### Change in volume per atom and distance to the site's neighbours across gallium-doped crystals that contain silicon

Here are 15 gallium-doped crystals that contain silicon, each with its change in volume per atom and distance to the site's neighbours as calculated with PET-MAD-S 1.6 in UPET 0.3.1.

| crystal | crystal structure | defect | change in volume (%) | mean distance to neighbours (Å) |
|---|---|---|---|---|
| WSi4C5 | R3m | Ga-doped, cell of 40 atoms | 1.13 | 1.9832 |
| Si3GeC2 | I-4m2 | Ga-doped, cell of 30 atoms | 1.00 | 2.0650 |
| Si5Ge2C3 | Cm | Ga-doped, cell of 30 atoms | 0.99 | 2.1142 |
| SnGeSiC | R3m | Ga-doped, cell of 32 atoms | -0.07 | 2.3158 |
| ZrCo2Si2 | I4/mmm | Ga-doped, cell of 25 atoms | 0.89 | 2.3251 |
| CoSi2 | fluorite | Ga-doped, cell of 24 atoms | 1.04 | 2.3630 |
| ThCoSi3 | I4mm | Ga-doped, cell of 25 atoms | 0.86 | 2.3756 |
| SiGe | Pm | Ga-doped, cell of 24 atoms | 0.72 | 2.3920 |
| Si3Ge2 | R3m | Ga-doped, cell of 30 atoms | 0.58 | 2.4102 |
| Si5Sn3 | Pmm2 | Ga-doped, cell of 32 atoms | -1.41 | 2.4312 |
| Si4Ge5Sn | I-4m2 | Ga-doped, cell of 30 atoms | 0.40 | 2.4474 |
| SiGe2Pb | Pmm2 | Ga-doped, cell of 32 atoms | -2.50 | 2.4499 |
| Cr3Si | Pm-3n | Ga-doped, cell of 32 atoms | 0.59 | 2.5336 |
| TaSiAs | P4/nmm | Ga-doped, +1% biaxial strain in the (001) plane, cell of 24 atoms | 0.32 | 2.6030 |
| MoSiGe | I4mm | Ga-doped, cell of 27 atoms | 0.64 | 2.6843 |

The change in volume per atom mostly goes down as the distance to the site's neighbours goes up. Ga-doped MoSiGe and Ga-doped SnGeSiC are an exception. Ga-doped MoSiGe has a larger distance to the site's neighbours than Ga-doped SnGeSiC (2.6843 Å and 2.3158 Å), but a larger change in volume per atom (0.64 % and -0.07 %).

Here is a further case. Ga-doped Si5Sn3 has a distance to the site's neighbours of 2.4312 Å and a change in volume per atom of -1.41 %. Ga-doped Cr3Si has a larger distance to the site's neighbours of 2.5336 Å, yet its change in volume per atom is larger, at 0.59 %. By distance to the site's neighbours, Ga-doped MoSiGe comes out on top with 2.6843 Å and Ga-doped WSi4C5 at the bottom with 1.9832 Å.